The minimum direct gap and volume per atom given here for 7 crystals that contain nitrogen were obtained by calculation, with LDA as the method and Quantum ESPRESSO 7.5 as the code.

| crystal | minimum direct gap (eV) | volume per atom (Å³) |
|---|---|---|
| BN (rock salt) | 5.8 | 5.19 |
| AlBAsN (P3m1) | 0.5 | 12.11 |
| BN (Fmm2) | 4.4 | 8.74 |
| HfSi4GeN8 (R3m) | 1.5 | 9.25 |
| MgSiN2 (Pna2_1) | 4.7 | 10.40 |
| Al2PN (Pmn2_1) | 0.2 | 14.18 |
| InAlN2 (I-42d) | 1.5 | 12.37 |

Of the crystals in the table, Al2PN has the largest volume per atom, at 14.18 Å³, and BN (rock salt) the smallest volume per atom, at 5.19 Å³. Comparing the columns shows that a smaller minimum direct gap mostly accompanies a larger volume per atom, even if the pattern has exceptions. The tendency does not hold for MgSiN2 and BN (Fmm2). Here the crystal with the larger volume per atom is MgSiN2 (10.40 Å³ against 8.74 Å³), but the minimum direct gap of MgSiN2 (4.7 eV) is larger than that of BN (Fmm2) (4.4 eV). A mean volume per atom of 12.89 Å³ is found for the 3 crystals that contain aluminium, and one of 8.39 Å³ for the remaining crystals.